The surface energy, band gap and mean nearest-neighbour distance tabulated here were calculated for 16 films that contain boron. The calculations used PBE and were run in GPAW 26.7.0.

| crystal | crystal structure | film | surface energy (J/m²) | band gap (eV) | mean nearest-neighbour distance (Å) |
|---|---|---|---|---|---|
| NbBO4(110) | I4_1/amd | 8.9 Å | 1.2 | 2.66 | 1.577 |
| ScBN2(110) | C2/m | 7.8 Å | 0.1 | 1.87 | 1.593 |
| FeBC(10-10) | P6_3mc | 4.7 Å | 1.6 | 0.00 | 1.686 |
| CaPbB4C4(100) | I422 | 8.1 Å | 1.9 | 0.49 | 1.723 |
| BP(11-20) | R-3m | 4.8 Å | 2.0 | 0.00 | 1.798 |
| CeB6(111) | Pm-3m | 11.9 Å | 1.5 | 0.00 | 1.817 |
| YB4(100) | P4/mbm | 7.1 Å | 2.4 | 0.00 | 1.861 |
| CsNa2BO3(100) | Pmmn | 11.7 Å | 0.5 | 2.19 | 1.876 |
| Fe2MoB4(001) | Immm | 18.9 Å | 2.3 | 0.00 | 1.948 |
| NbMnB2(010) | Amm2 | 6.4 Å | 3.1 | 0.00 | 1.973 |
| FeCoNi2B2(110) | Fmm2 | 5.4 Å | 2.4 | 0.00 | 2.032 |
| Co2B(101) | I4/mcm | 4.8 Å | 2.7 | 0.00 | 2.065 |
| TiTaB2(10-10) | R-3m | 5.6 Å | 2.2 | 0.00 | 2.082 |
| GaBAs2(11-20) | R3m | 7.5 Å | 0.4 | 0.66 | 2.167 |
| Al2B3As5(100) | C2 | 16.5 Å | 1.3 | 0.95 | 2.183 |
| AlInBAs3(11-20) | P3m1 | 5.9 Å | 0.2 | 0.26 | 2.280 |

Of the crystals listed, NbMnB2(010) has the highest surface energy, at 3.1 J/m², and ScBN2(110) the lowest surface energy, at 0.1 J/m². On balance, a higher surface energy goes with a smaller band gap in this set. One departure from the trend involves NbBO4(110) and AlInBAs3(11-20). The surface energy is 1.2 J/m² for NbBO4(110) and 0.2 J/m² for AlInBAs3(11-20), whereas the band gap is 2.66 eV and 0.26 eV respectively, so the band gap of NbBO4(110) is larger despite its higher surface energy. In the same way, although the surface energy of CaPbB4C4(100) (1.9 J/m²) is higher than that of CeB6(111) (1.5 J/m²), the band gap of CaPbB4C4(100) (0.49 eV) is larger than that of CeB6(111) (0.00 eV). Splitting the table, the 3 entries that contain arsenic average 0.6 J/m² in surface energy, compared with 1.8 J/m² for the others.